### Crystals that contain strontium: calculated elastic constant C44 and mean nearest-neighbour distance

We used MACE with MACE-MPA-0 to calculate the elastic constant C44 and mean nearest-neighbour distance of 13 crystals that contain strontium, and the table summarizes what came out. Whether every one of these crystals can actually be made is not something these calculations show, and some are known only on paper.

| crystal | structure | C44 (GPa) | mean nearest-neighbour distance (Å) |
|---|---|---|---|
| Ba2Sr7 | P-3m1 | 4 | 4.160 |
| SrSi2Sn2 | P-3m1 | 25 | 2.820 |
| SrHfZn2 | P4/mmm | 34 | 2.998 |
| BaSrRhO4 | I4mm | 39 | 2.193 |
| SrTaO3 | cubic perovskite | 48 | 2.199 |
| SrSi2 | CdI2 type | 48 | 2.673 |
| Sr2TiZnO6 | P4/mmm | 52 | 2.123 |
| SrCu7O12 | Im-3 | 55 | 1.937 |
| Sr2ScRuO6 | Fm-3m | 65 | 2.153 |
| SrZr2PbO6 | Fm-3m | 66 | 2.276 |
| Sr2FeRuO6 | Fm-3m | 69 | 2.139 |
| Sr2ZrSnO6 | Fm-3m | 73 | 2.236 |
| SrAl2SnO6 | P-3m1 | 89 | 1.936 |

At one end of the range sits Ba2Sr7, whose mean nearest-neighbour distance is 4.160 Å, and at the other end sits SrAl2SnO6, with 1.936 Å. As a rule, though not in every case, the crystals with a higher elastic constant C44 are those with a smaller mean nearest-neighbour distance. A counterexample is Sr2ZrSnO6, whose elastic constant C44 (73 GPa) is higher than that of Sr2TiZnO6 (52 GPa) but whose mean nearest-neighbour distance (2.236 Å) is larger than the value for Sr2TiZnO6 (2.123 Å). A further case is SrZr2PbO6 compared with BaSrRhO4: the elastic constant C44 of SrZr2PbO6 is higher (66 GPa against 39 GPa), and still its mean nearest-neighbour distance of 2.276 Å is larger than the 2.193 Å found for BaSrRhO4.